## Computed volume per atom and minimum direct gap of selected crystals of space group P6_3/mmc

Listed here are 8 crystals of space group P6_3/mmc with their volume per atom and minimum direct gap. I obtained every value from r2SCAN calculations run in VASP 6.6.1.

```
crystal	volume per atom (Å³)	minimum direct gap (eV)
AlInO3	10.89	3.34
MgBrF	22.94	4.65
LuGaO3	12.01	3.31
CaHfO3	13.99	4.32
YCuO2	15.33	3.06
NaLiSe2	22.13	0.86
LiAlO2	9.70	4.54
LiGaO2	10.81	3.51
```

Of all entries, MgBrF shows the largest minimum direct gap (4.65 eV) and NaLiSe2 the smallest (0.86 eV). For these crystals, volume per atom and minimum direct gap appear unrelated.